**Calculated electronic permittivity and density of crystals of space group I-4 that contain selenium**

Below are electronic permittivity and density of 14 crystals of space group I-4 that contain selenium, all computed with r2SCAN in the unnamed code.

```
crystal,electronic relative permittivity,density (g/cm³)
ZnGa2Se4,6.75,5.10
LiGaSiSe4,5.43,4.01
ZnAlGaSe4,6.15,4.68
MgAlGaSe4,5.34,4.04
GaAg2BSe4,7.97,5.79
AlGaSe5,8.64,4.61
ZnIn2Se4,6.76,5.28
Zn4BeSe5,6.23,5.14
GaAgSiSe4,6.54,4.85
GeSnSe4,6.40,4.62
AlAgSiSe4,6.22,4.59
ZnAl2Se4,5.64,4.27
LiGa2AgSe4,6.34,4.91
Al2CdSe4,5.53,4.39
```

The electronic permittivity is highest for AlGaSe5, at 8.64, and lowest for MgAlGaSe4, at 5.34. A higher density tends to go with a higher electronic permittivity. Against this tendency, the density of Zn4BeSe5 exceeds that of AlGaSe5 (5.14 g/cm³ against 4.61 g/cm³), while its electronic permittivity is lower: 6.23 against 8.64.